The following table gathers 12 crystals of two elements. For each of them, the maximum zone-centre phonon frequency without LO shift, density and minimum optical phonon frequency were obtained by calculation with PBEsol in VASP.

| crystal | structure | max. phonon at Γ, no LO shift (cm⁻¹) | density (g/cm³) | min. optical phonon at Γ (cm⁻¹) |
|---|---|---|---|---|
| Cu3P | P6_3/mmc | 348 | 7.50 | −37 |
| VPt | Pmma | 266 | 14.83 | 95 |
| GaPt | P2_13 | 229 | 14.92 | 73 |
| AuI | wurtzite | 128 | 8.32 | 15 |
| NiW3 | Fm-3m | 193 | 17.39 | 114 |
| NaIn2 | I4/mmm | 151 | 5.48 | 61 |
| AlRu | NiAs type | 371 | 7.73 | 90 |
| Ti3Rh | Cu3Au type | 295 | 6.63 | 60 |
| ZrSe2 | Pca2_1 | 245 | 6.13 | 57 |
| CaPt2 | cubic Laves | 227 | 13.00 | 71 |
| NbMo5 | Cmmm | 267 | 10.12 | 75 |
| ZnPt | P4/mmm | 206 | 15.47 | 160 |

The highest density in the table belongs to NiW3 (17.39 g/cm³), the lowest to NaIn2 (5.48 g/cm³). A higher density mostly goes together with a higher minimum optical phonon frequency in this table, although some crystals depart from this.

One departure from the rule is found in Cu3P, whose density of 7.50 g/cm³ is higher than the 5.48 g/cm³ of NaIn2, while its minimum optical phonon frequency of −37 cm⁻¹ is lower than the 61 cm⁻¹ of NaIn2. Averaged over the 4 crystals that contain platinum, the density comes to 14.55 g/cm³, compared with 8.66 g/cm³ for the rest.

A minus sign in front of a phonon frequency in this table marks it as imaginary, and an imaginary frequency shows that this form of the structure is not stable.